## Computed distance to the site's neighbours and density of states near the Fermi level for a set of point defects in crystals that contain tungsten

For 11 point defects in crystals that contain tungsten, the distance to the site's neighbours and density of states near the Fermi level were computed with LDA. The program used was VASP 6.6.1. The table summarises the results.

| crystal | crystal structure | defect | mean distance to neighbours (Å) | DOS within 0.4 eV of the Fermi level (states/eV per atom) |
|---|---|---|---|---|
| TiW | Cmmm | 6.25% Hf | 2.7569 | 1.2 |
| TaCo6W | P-6m2 | 8.33% Ni, +0.75% biaxial strain in the (0001) plane | 2.5079 | 0.9 |
| Re3W4 | I4mm | 5% Ta | 2.7223 | 0.7 |
| AlW3C2 | P6_3/mmc | 25% Ga | 2.8917 | 0.6 |
| Nb2W2Mo | I4/mmm | 10% Hf | 2.7910 | 0.5 |
| WMo3N4 | P3m1 | 12.5% O | 2.3203 | 0.5 |
| NbWSe2S2 | P-6m2 | 12.5% As | 2.6383 | 0.4 |
| TiWN | Cm | 11.1% Zr | 2.1483 | 0.4 |
| WMoC2 | P-3m1 | 11.1% In | 2.3091 | 0.3 |
| ReWMo2S8 | Pmm2 | 12.5% P | 2.4085 | 0.3 |
| WMoB4 | R3m | 6.25% C | 1.6797 | 0.3 |

- The 5 crystals that contain molybdenum have a mean density of states near the Fermi level of 0.4 states/eV per atom, while the others have a mean of 0.7 states/eV per atom.
- Broadly speaking, the distance to the site's neighbours increases with the density of states near the Fermi level in this set, so that a higher density of states near the Fermi level generally means a larger distance to the site's neighbours.
- Not every crystal fits this picture. For TaCo6W with 8.33% Ni the density of states near the Fermi level is 0.9 states/eV per atom, which is higher than the 0.5 states/eV per atom of Nb2W2Mo with 10% Hf, but for Nb2W2Mo with 10% Hf the distance to the site's neighbours is 2.7910 Å, and that of TaCo6W with 8.33% Ni, 2.5079 Å, is smaller.